Table 1 gives calculated values of longitudinal speed of sound and Debye temperature for 15 crystals of space group Cm. The calculations used PET-OMat-S and were run in UPET.

```
crystal      longitudinal speed of sound (km/s)  elastic Debye temperature (K)
ScAl2B5N8                                 10.78                         960.79
Si2GeC2                                    8.81                         768.41
InB5P6                                     8.14                         672.68
ScAl3GaInN6                                7.78                         615.19
Cr2WMoN4                                   7.56                         690.90
AlGa2In3N6                                 6.35                         495.11
AlGaIn4N6                                  6.07                         457.29
V2CrRh5                                    5.76                         439.03
TaNbAs2                                    5.39                         382.72
AlIn2As2P                                  4.63                         290.15
Mg3Zn3Se5S                                 4.48                         264.07
Cd4TeSeS2                                  3.58                         187.37
Mg2CdHgTe4                                 3.17                         156.07
Ge6SnPbTe8                                 2.97                         180.62
BaSr3Pb4                                   2.60                         138.98
```

Crystals with a higher longitudinal speed of sound tend to have a higher Debye temperature. A counterexample is found in InB5P6 and Cr2WMoN4. With 8.14 km/s against 7.56 km/s, InB5P6 has the higher longitudinal speed of sound. With 672.68 K against 690.90 K, its Debye temperature is still lower than that of Cr2WMoN4. Of the crystals listed, ScAl2B5N8 has the highest longitudinal speed of sound, at 10.78 km/s. The lowest longitudinal speed of sound belongs to BaSr3Pb4, at 2.60 km/s. Whether every crystal listed here can be synthesised is not settled by such calculations. Some are known only from theory.